This table gives calculated minimum direct gaps for 17 crystals that contain arsenic. The calculations used GLLB-SC and were run in GPAW. The crystal structures were relaxed beforehand with LDA. No calculation was needed for the mean atomic mass. It is fixed by each formula.

| crystal | minimum direct gap (eV) | mean atomic mass (u) |
|---|---|---|
| LiBeAs (P4/nmm) | 2.2 | 30.29 |
| SrAs2O6 (P-31m) | 6.7 | 37.05 |
| Al2AsP (P-4m2) | 2.4 | 39.96 |
| Ga3AsP2 (P3m1) | 2.3 | 57.67 |
| Al2InBAs4 (Pm) | 1.1 | 59.91 |
| Ga2AsP (Pm) | 2.1 | 61.34 |
| GaAlAs2 (Pmc2_1) | 1.9 | 61.64 |
| AlInAsP (R3m) | 2.5 | 61.92 |
| AlGa6InAs6P2 (Cm) | 1.4 | 66.98 |
| ZnGeAs2 (I-42d) | 0.8 | 71.96 |
| GaAs (wurtzite) | 1.2 | 72.32 |
| AlIn2As2P (Cm) | 1.7 | 72.91 |
| BaCa2As2 (P-3m1) | 3.0 | 73.47 |
| Ga2InAs3 (Imm2) | 0.7 | 79.84 |
| In3AsP2 (P3m1) | 1.0 | 80.22 |
| In2AsP (P3m1) | 0.9 | 83.88 |
| SbAs5Te5Se4 (Cm) | 0.2 | 96.68 |

The range of minimum direct gap runs from 0.2 eV for SbAs5Te5Se4 up to 6.7 eV for SrAs2O6. Crystals with a larger minimum direct gap tend to have a lower mean atomic mass. BaCa2As2 and Al2InBAs4 run the other way. The minimum direct gap of BaCa2As2, at 3.0 eV, is larger than the 1.1 eV of Al2InBAs4, yet the mean atomic mass of BaCa2As2 is higher, at 73.47 u against 59.91 u.